**Work function, mean nearest-neighbour distance, density of states near the Fermi level and maximum atomic spin moment for a set of films with (110) faces that contain nickel**

The work function, mean nearest-neighbour distance, density of states near the Fermi level and maximum atomic spin moment of 9 films with (110) faces that contain nickel were obtained from LDA calculations run in SIESTA 5.4.2, and the results are tabulated here.

```
crystal         crystal structure                     film  work function (eV)  mean nearest-neighbour distance (Å)  DOS within 0.2 eV of the Fermi level (states/eV per atom)  max. spin moment of an atom (μB)
Mg3Ni2O5(110)                   –   7 Å, Ni at the surface               5.766                                 2.00                                                        0.7                              1.42
CoNi(110)                  P4/mmm                   10.3 Å               4.908                                 2.36                                                        1.3                              1.81
Fe2NiRu(110)                    –   8 Å, Ni at the surface               4.493                                 2.38                                                        1.5                              2.97
FeNi(110)                       –   9 Å, Fe at the surface               4.497                                 2.39                                                        1.0                              2.92
Fe3Ni5Cu2(110)                  –   9 Å, Cu at the surface               4.757                                 2.40                                                        0.8                              2.59
Al5Fe2Ni7(110)                  –  14 Å, Fe at the surface               4.719                                 2.41                                                        0.7                              2.93
Mn2Fe3Ni5(110)                  –   9 Å, Mn at the surface               4.279                                 2.41                                                        1.0                              3.71
MnNiSb(110)          half-Heusler                    8.2 Å               4.385                                 2.43                                                        0.5                              3.90
CoNiPd2(110)                 Pmmm                    8.5 Å               5.348                                 2.46                                                        1.4                              1.90
```

In most cases, a larger maximum atomic spin moment went with a smaller work function. The tendency did not hold for Al5Fe2Ni7(110) and FeNi(110). Al5Fe2Ni7(110) had a maximum atomic spin moment of 2.93 μB and a work function of 4.719 eV, while FeNi(110) had 2.92 μB and 4.497 eV, so the larger maximum atomic spin moment came with the larger work function. The 5 crystals that contain iron had a mean maximum atomic spin moment of 3.02 μB, the others one of 2.26 μB. No crystal in the table had a maximum atomic spin moment above that of MnNiSb(110), which was 3.90 μB, or below that of Mg3Ni2O5(110), which was 1.42 μB.